Using PET-MAD-S 1.6 in UPET, the volume per atom and density were calculated for 10 crystals that contain lead, and the results are tabulated below.

| crystal | volume per atom (Å³) | density (g/cm³) |
|---|---|---|
| ZnPbTeS (P4/mmm) | 25.9 | 6.9 |
| PbS (rock salt) | 26.8 | 7.4 |
| Cd2PbS3 (I-4m2) | 28.4 | 5.1 |
| Ge7SnPb4 (Cm) | 30.0 | 6.7 |
| ZnPbTe2 (R-3m) | 28.8 | 7.6 |
| Cd5PbTeSe5 (Cm) | 30.8 | 5.8 |
| SnPb2Se3 (P-3m1) | 28.9 | 7.4 |
| Zn3Sn2PbAs3P3 (Pmm2) | 24.4 | 5.4 |
| InSiPb (P6_3/mmc) | 24.7 | 7.8 |
| Cd2PbF6 (I4/mmm) | 14.3 | 7.0 |

Sorting by volume per atom does not bring the density into any clear order. Density (g/cm³) = 1.6605 × mean atomic mass (u) / volume per atom (Å³). Cd5PbTeSe5 has the largest volume per atom (30.8 Å³), while Cd2PbF6 has the smallest volume per atom (14.3 Å³). Zn3Sn2PbAs3P3 and InSiPb have nearly the same volume per atom (24.4 Å³ and 24.7 Å³) but clearly different density: 5.4 g/cm³ against 7.8 g/cm³.